The 10 point defects in crystals that contain indium in the table are listed with their change in volume per atom, substitution energy and distance to the site's neighbours. These were obtained from calculations with PET-OMat-S in UPET 0.3.1.

| crystal | crystal structure | defect | change in volume (%) | substitution energy (eV) | mean distance to neighbours (Å) |
|---|---|---|---|---|---|
| In2S3 | R-3c | Re-doped, cell of 30 atoms | −1.83 | 1.4 | 2.4109 |
| GaInSb2 | R3m | Si-doped, cell of 28 atoms | −1.58 | 0.7 | 2.6422 |
| In6PN5 | P3m1 | Zn-doped, cell of 48 atoms | −0.97 | 0.6 | 2.1229 |
| GaInP2 | P-4m2 | Mg-doped, cell of 32 atoms | −0.39 | −0.2 | 2.5154 |
| AlGa2In2P5 | I-4m2 | As-doped, cell of 50 atoms | 0.46 | 0.1 | 2.6101 |
| InN | wurtzite | Mo-doped, cell of 36 atoms | 0.53 | 0.6 | 1.9577 |
| Zr2InN | P6_3/mmc | C-doped, cell of 32 atoms | 0.53 | 1.3 | 2.2885 |
| Al2GaInO6 | P-3m1 | Ti-doped, cell of 40 atoms | 1.31 | 0.5 | 1.9213 |
| Na3In2Ag | Fd-3m | Mg-doped, cell of 24 atoms | 1.67 | 0.0 | 3.0310 |
| AlGaIn2As4 | I-4 | Sn-doped, cell of 32 atoms | 1.99 | 1.0 | 2.6565 |

The substitution energy does not follow the change in volume per atom in any evident way in this table. Highest value of substitution energy: Re-doped In2S3, 1.4 eV. Lowest value: Mg-doped GaInP2, −0.2 eV.